Maximum atomic spin moment, electron affinity, ionisation energy and mean nearest-neighbour distance calculated for single layers

Below are the calculated maximum atomic spin moment, electron affinity, ionisation energy and mean nearest-neighbour distance of 13 single layers. All values come from PBE calculations in SIESTA.

```
crystal     max. spin moment of an atom (μB)  electron affinity (eV)  ionisation energy (eV)  mean nearest-neighbour distance (Å)
CrI2                                   4.054                     4.3                    4.51                               2.7740
CoI2                                   2.379                     5.2                    5.20                               2.7929
MnPS3                                  4.417                     4.9                    5.30                               2.1777
MnBi2Se4                               4.450                     4.6                    5.35                               2.8289
MnBi2S4                                4.440                     4.7                    5.70                               2.7058
CrCoS2Br2                              2.798                     5.7                    5.71                               2.3536
Cr3CoS4Br4                             2.848                     5.7                    5.76                               2.3823
CoBrCl                                 2.517                     5.8                    5.98                               2.4956
VCrCl6                                 3.014                     5.9                    6.04                               2.3667
MnCl2                                  4.649                     4.4                    6.33                               2.5571
MnCdCl4                                4.558                     4.2                    6.51                               2.5825
CrFeBr6                                3.799                     6.1                    6.53                               2.5352
MgMnCl4                                4.633                     4.4                    6.60                               2.5472
```

As a tendency, the maximum atomic spin moment is smaller for the crystals with a larger electron affinity. CrFeBr6 does not follow this tendency: its electron affinity is larger than that of CoI2 (6.1 eV compared with 5.2 eV), yet its maximum atomic spin moment is larger (3.799 μB compared with 2.379 μB).

Averaged over the 4 crystals that contain bromine, the electron affinity is 5.8 eV, compared with 4.7 eV for the rest. The electron affinity ranges from 4.2 eV for MnCdCl4 to 6.1 eV for CrFeBr6.